**Point defects in crystals that contain gold and their calculated change in volume per atom and distance to the site's neighbours**

The table lists the change in volume per atom and distance to the site's neighbours of 12 point defects in crystals that contain gold, as calculated with PBEsol in VASP.

```
crystal,crystal structure,defect,change in volume (%),mean distance to neighbours (Å)
LaAu,Cmcm,"25% Y, −0.5% biaxial strain in the (001) plane",-2.5,3.113
InAg3Au,R3m,"25% Hg, +1.5% biaxial strain in the (0001) plane",0.9,2.959
HfAu2,I4/mmm,"Nb-doped, cell of 27 atoms",-0.5,2.885
Ag2Au7,P-31m,"Cd-doped, cell of 27 atoms",0.5,2.883
Cu3Au3Sn2,Amm2,16.7% Ag,-0.3,2.878
Au,fcc,12.5% Co,-3.7,2.850
In3Ni2Au2Sn3,P3m1,11.1% Ga,-0.8,2.848
AgAu2Pd,P2/m,6.25% Mg,-0.1,2.825
AuPd,R-3m,"6.25% Ag, +0.8% biaxial strain in the (0001) plane",-0.1,2.814
InAuTe2,R3m,14.3% Si,-1.2,2.761
Hf2CoAuSn2,R3m,"Ni-doped, cell of 24 atoms",0.2,2.637
Au3AsS3,R3c,"Sb-doped, cell of 28 atoms",0.9,2.555
```

The largest distance to the site's neighbours in the table is found for LaAu with 25% Y (3.113 Å), the smallest for Sb-doped Au3AsS3 (2.555 Å). The values in the table give no indication of a clear link between the distance to the site's neighbours and the change in volume per atom. Although Au with 12.5% Co and In3Ni2Au2Sn3 with 11.1% Ga have almost equal distances to the site's neighbours, 2.850 Å and 2.848 Å, their changes in volume per atom are clearly different, at −3.7 % and −0.8 %.